Calculated change in volume per atom and distance to the site's neighbours of point defects in crystals that contain aluminium

Calculations with PET-OMat-S in UPET 0.3.1 give the change in volume per atom and distance to the site's neighbours of the 7 point defects in crystals that contain aluminium listed in the table below.

| crystal | crystal structure | defect | change in volume (%) | mean distance to neighbours (Å) |
|---|---|---|---|---|
| AlAg | Pm | 25% Zn, +1.5% biaxial strain in the (001) plane | -0.492 | 2.874 |
| Al2CoPt | P4/mmm | 12.5% Pd | -0.123 | 2.791 |
| Al3Ru2 | I4/mmm | Ge-doped, cell of 25 atoms | 0.117 | 2.798 |
| AlNi3 | Cu3Au type | Fe-doped, cell of 32 atoms | 0.526 | 2.525 |
| Li2VAlO4 | P2/m | Ga-doped, cell of 32 atoms | 1.270 | 2.031 |
| AlGa5N6 | P3m1 | 5.56% Si | 4.373 | 2.280 |
| K8LiAlP4 | C2/m | 25% Ge | 4.533 | 2.530 |

The largest distance to the site's neighbours in the table belongs to AlAg with 25% Zn (2.874 Å), the smallest to Ga-doped Li2VAlO4 (2.031 Å). The change in volume per atom tends to run against the distance to the site's neighbours. Crystals whose distance to the site's neighbours is larger mostly show a smaller change in volume per atom, though not in every case. The tendency does not hold for K8LiAlP4 with 25% Ge and Ga-doped Li2VAlO4. Here the crystal with the larger distance to the site's neighbours, K8LiAlP4 with 25% Ge (2.530 Å against 2.031 Å), has the larger change in volume per atom: 4.533 % against 1.270 %. Compare Fe-doped AlNi3 and K8LiAlP4 with 25% Ge, whose distance to the site's neighbours values, 2.525 Å and 2.530 Å, nearly coincide. The change in volume per atom is 0.526 % for Fe-doped AlNi3 and 4.533 % for K8LiAlP4 with 25% Ge, a clear difference.